All values of maximum atomic spin moment and gap between filled and empty levels in the table refer to 9 point defects in crystals that contain oxygen and were computed with VASP at the rev-vdW-DF2 level. Prior to these calculations, all structures were relaxed with PBE.

| crystal | crystal structure | defect | max. spin moment of an atom (μB) | gap between filled and empty levels (eV) |
|---|---|---|---|---|
| GeO2 | P4_32_12 | Ge vacancy, cell of 23 atoms | 0.8 | 1.08 |
| YTaO4 | P2_1 | Y interstitial, cell of 25 atoms | 0.3 | 0.18 |
| Ti3GeO8 | P2/m | Ti vacancy (site 2 of 2), cell of 47 atoms | 0.0 | 0.00 |
| Si2GeO6 | C2 | 12.5% Al | 0.2 | 0.02 |
| Na2TaNbO6 | C2 | 25% Hg | 0.4 | 0.10 |
| PbCO4 | I4_1md | Pb vacancy, cell of 23 atoms | 0.5 | 0.00 |
| ZrHfO4 | P-4m2 | Bi-doped, cell of 24 atoms | 0.1 | 0.16 |
| Al2O3 | R-3c | Zr-doped, cell of 40 atoms | 0.7 | 0.00 |
| Ti2MnNiO6 | R3 | Ti-on-Mn antisite, cell of 40 atoms | 4.2 | 0.00 |

No systematic connection between the maximum atomic spin moment and the gap between filled and empty levels is apparent in these data.